Calculated quantities: longitudinal speed of sound and Poisson's ratio. Set: 9 crystals that contain silicon. Method: HSE06. Program: unnamed code.

| crystal | structure | longitudinal speed of sound (km/s) | Poisson's ratio |
|---|---|---|---|
| NiPtSi2 | Pmn2_1 | 5.6 | 0.31 |
| Nb2CoSi2 | Immm | 7.7 | 0.24 |
| Ti2TaSi2 | P4/mbm | 6.8 | 0.23 |
| Nb2NiSi2 | Immm | 7.5 | 0.24 |
| Zn3SiGe2P6 | C2 | 6.4 | 0.24 |
| W2SiGe3 | Amm2 | 6.2 | 0.17 |
| MgZnSi2Sb2As2 | C2 | 4.8 | 0.27 |
| Zr4Si3Ge5 | Cm | 6.2 | 0.20 |
| Mg3ZnSi2 | Pn-3m | 6.6 | 0.21 |

Poisson's ratio and longitudinal speed of sound do not follow each other in any evident way here.